**A comparison of electron affinity, band gap and ionisation energy across films that contain oxygen**

This section turns to 10 films that contain oxygen, whose electron affinity, band gap and ionisation energy were computed with revPBE as implemented in GPAW and are listed in the table that follows. The geometries were not relaxed anew here, but taken from an earlier relaxation with PBEsol.

| crystal | crystal structure | film | electron affinity (eV) | band gap (eV) | ionisation energy (eV) |
|---|---|---|---|---|---|
| Cu2O(111) | Pn-3m | 4.9 Å | 4.2 | 0.810 | 4.98 |
| YCuO2(11-20) | R-3m | 5.3 Å | 1.6 | 1.641 | 3.28 |
| MgZnO2(11-20) | P3m1 | 6.5 Å | 3.4 | 2.319 | 5.68 |
| Li3Al2GaO6(100) | C2/m | 8.7 Å | 2.4 | 2.511 | 4.87 |
| Ga2O3(0001) | R-3c | 9.0 Å | 3.8 | 3.018 | 6.81 |
| ZrO2(110) | I4_1/amd | 7.1 Å | 2.7 | 3.088 | 5.77 |
| TiO2(100) | P4_2/mnm | 4.6 Å | 4.6 | 3.245 | 7.83 |
| ZrTiO4(100) | C2/m | 6.1 Å | 3.9 | 3.567 | 7.49 |
| ZrHfO4(010) | Pmmn | 3.6 Å | 2.2 | 3.695 | 5.92 |
| SiO2(100) | rutile | 14.7 Å | 3.5 | 4.688 | 8.22 |

- Within this set, SiO2(100) has the highest ionisation energy, at 8.22 eV, whereas YCuO2(11-20) has the lowest ionisation energy, at 3.28 eV.
- In most cases, a crystal whose ionisation energy is higher than that of another also has the larger band gap of the two, though some pairs depart from this pattern.
- An exception can be seen in TiO2(100) compared with ZrHfO4(010), since TiO2(100) has a higher ionisation energy (7.83 eV as opposed to 5.92 eV) but a smaller band gap (3.245 eV as opposed to 3.695 eV).